### Computed maximum zone-centre phonon frequency without LO shift and density, crystals of three elements

This table gives calculated maximum zone-centre phonon frequency without LO shift and density of 19 crystals of three elements. The calculations were done with PBEsol in Quantum ESPRESSO.

```
crystal	max. phonon at Γ, no LO shift (cm⁻¹)	density (g/cm³)
LiCdCl3 (cubic perovskite)	272.54	2.8
Ga2TeS2 (I4_1md)	377.67	4.4
KScTe2 (R-3m)	239.80	4.5
YAlO3 (P3m1)	734.13	4.6
In2BP3 (Imm2)	689.39	4.7
In2SeS2 (Imm2)	293.12	4.7
MgGeO2 (R-3m)	485.47	4.7
B2SbP (R3m)	764.03	5.0
YSc2N3 (Immm)	548.85	5.0
Li2PtF6 (P4_2/mnm)	621.29	5.4
Zn4TeSe3 (P-43m)	205.32	5.5
ZrSO (P4/nmm)	568.39	5.7
Y2TeO2 (I4/mmm)	515.87	6.0
MgZnCd2 (Heusler)	204.03	6.9
Zr3HfO8 (Pmm2)	685.76	7.3
ScAlPd2 (Heusler)	271.77	7.6
HfTi2N3 (P-3m1)	579.25	8.7
HfNbC2 (P4/mmm)	636.74	10.6
PdPtGe (I-4m2)	232.80	12.8
```

PdPtGe has the highest density in the table (12.8 g/cm³), and LiCdCl3 has the lowest density (2.8 g/cm³). Knowing the maximum zone-centre phonon frequency without LO shift of a crystal in this table says little about its density.